The table below lists the gap between filled and empty levels and outward shift of the neighbours of 14 zirconium vacancies in crystals that contain oxygen, all calculated with r2SCAN in VASP.

```
crystal,crystal structure,defect,gap between filled and empty levels (eV),mean outward shift of neighbours (Å)
ZrSiO4,I4_1/a,"Zr vacancy, cell of 23 atoms",0.000,0.209
ZrSeO,P4/nmm,"Zr vacancy, cell of 23 atoms",0.000,0.224
Li2ZrTeO6,R3,"Zr vacancy, cell of 39 atoms",0.000,0.050
Zr3HfO8,Pmm2,"Zr vacancy (site 1 of 2), cell of 23 atoms",0.000,0.212
ZrSO,P4/nmm,"Zr vacancy, cell of 23 atoms",0.000,0.177
Zr3TiO8,I-42m,"Zr vacancy (8-fold site), cell of 23 atoms",0.021,0.208
Zr2HfTiO8,I-42m,"Zr vacancy, cell of 23 atoms",0.097,0.214
Zr2SiGeO8,I-4,"Zr vacancy (site 2 of 2), cell of 23 atoms",0.213,0.199
BaZr2PbO6,I4mm,"Zr vacancy, cell of 29 atoms",0.269,0.063
Mg2Zr3O8,P6_3mc,"Zr vacancy, cell of 25 atoms",0.724,0.198
Zr3GeO8,I-42m,"Zr vacancy (4-fold site), cell of 23 atoms",0.946,-0.033
Zr3SiO8,P-43m,"Zr vacancy, cell of 47 atoms",0.950,-0.015
ZrHfO4,P-4m2,"Zr vacancy, cell of 47 atoms",0.960,0.026
ZrO2,P4_2/nmc,"Zr vacancy, cell of 23 atoms",1.048,0.021
```

On the whole, the gap between filled and empty levels goes down as the outward shift of the neighbours goes up: where the outward shift of the neighbours is larger, the gap between filled and empty levels is mostly smaller. Compare the Zr vacancy in Zr2HfTiO8 with the Zr vacancy in Li2ZrTeO6: the outward shift of the neighbours is 0.214 Å for the Zr vacancy in Zr2HfTiO8 and 0.050 Å for the Zr vacancy in Li2ZrTeO6, so the Zr vacancy in Zr2HfTiO8 has the larger outward shift of the neighbours. Even so, its gap between filled and empty levels of 0.097 eV is larger than the 0.000 eV of the Zr vacancy in Li2ZrTeO6. The same kind of exception shows up for the Zr vacancy in Zr3TiO8 and the Zr vacancy in ZrSO. Going by outward shift of the neighbours, the Zr vacancy in Zr3TiO8 is ahead with 0.208 Å to 0.177 Å, and still its gap between filled and empty levels of 0.021 eV is larger than the 0.000 eV we get for the Zr vacancy in ZrSO. With an outward shift of the neighbours of 0.199 Å, the Zr vacancy in Zr2SiGeO8 is very close to the Zr vacancy in Mg2Zr3O8 at 0.198 Å. Even so, the gap between filled and empty levels of the Zr vacancy in Zr2SiGeO8 is 0.213 eV, clearly apart from the 0.724 eV of the Zr vacancy in Mg2Zr3O8.